Using SIESTA and PBE, I worked out the formation energy and mean nearest-neighbour distance of 11 crystals of space group R3m. The results are gathered in the table. Unlike the other values, the mean atomic mass comes straight from the chemical formula.

| crystal | formation energy (eV/atom) | mean atomic mass (u) | mean nearest-neighbour distance (Å) |
|---|---|---|---|
| TiZnTeC | 0.262 | 63.2 | 2.1496 |
| Al3InP4 | -0.515 | 40.0 | 2.4106 |
| V2MnCoSb2 | -0.087 | 76.5 | 2.4809 |
| Al2Ga2SbAs3 | -0.362 | 67.5 | 2.5230 |
| BaMgSO | -2.015 | 52.4 | 2.5779 |
| Ga5Sb4P | -0.174 | 86.7 | 2.6114 |
| In2AsP | -0.239 | 83.9 | 2.6201 |
| MgSnAs2 | -0.266 | 73.2 | 2.6328 |
| AlGa3Sb4 | -0.173 | 90.4 | 2.7048 |
| AlGa6Sb7 | -0.170 | 92.7 | 2.7057 |
| HgPbTe2 | -0.221 | 165.7 | 2.9575 |

HgPbTe2 has the largest mean nearest-neighbour distance here (2.9575 Å), while TiZnTeC sits at the other end with 2.1496 Å. Crystals with a larger mean nearest-neighbour distance mostly turn out to have a higher mean atomic mass as well. The rule does not hold for BaMgSO compared with V2MnCoSb2. Its mean nearest-neighbour distance is larger (2.5779 Å versus 2.4809 Å), but its mean atomic mass is lower (52.4 u versus 76.5 u).

I should add that calculations of this kind say nothing about whether every one of these crystals can be made. Some exist only on paper.